## Table of electron affinity, ionisation energy and minimum direct gap for sheets that contain sulfur

The following table gives the electron affinity, ionisation energy and minimum direct gap for 12 sheets that contain sulfur. The values are results of LDA calculations run in PySCF. All calculations used structures that had previously been relaxed with r2SCAN+D3(BJ).

| crystal | form | electron affinity (eV) | ionisation energy (eV) | minimum direct gap (eV) |
|---|---|---|---|---|
| ZrS2 | 2 layers | 5.6 | 6.678 | 1.54 |
| SnS2 | 2 layers | 5.6 | 6.931 | 1.65 |
| WS3 | single layer | 4.5 | 5.729 | 1.22 |
| Sb2S3 | single layer | 4.4 | 5.564 | 1.29 |
| W2MoS6 | single layer | 4.3 | 6.024 | 1.71 |
| WMoS4 | single layer | 4.1 | 5.821 | 1.77 |
| WMoTe2S2 | 3 layers | 4.0 | 4.989 | 1.25 |
| WS2 | 4 layers | 3.9 | 5.058 | 1.85 |
| WMoSe3S | 2 layers | 3.8 | 4.897 | 1.58 |
| W2SeS3 | single layer | 3.7 | 5.515 | 1.84 |
| WSeS | single layer | 3.6 | 5.366 | 1.78 |
| As2S3 | single layer | 3.6 | 5.792 | 2.39 |

The largest minimum direct gap in the table belongs to As2S3 (2.39 eV), whereas the smallest minimum direct gap is found for WS3 (1.22 eV). The electron affinity and the minimum direct gap show a broad tendency to run in opposite directions. Crystals with a larger electron affinity mostly have a smaller minimum direct gap. Against this tendency, SnS2 has a larger electron affinity than WMoTe2S2 (5.6 eV and 4.0 eV) but a larger minimum direct gap (1.65 eV and 1.25 eV).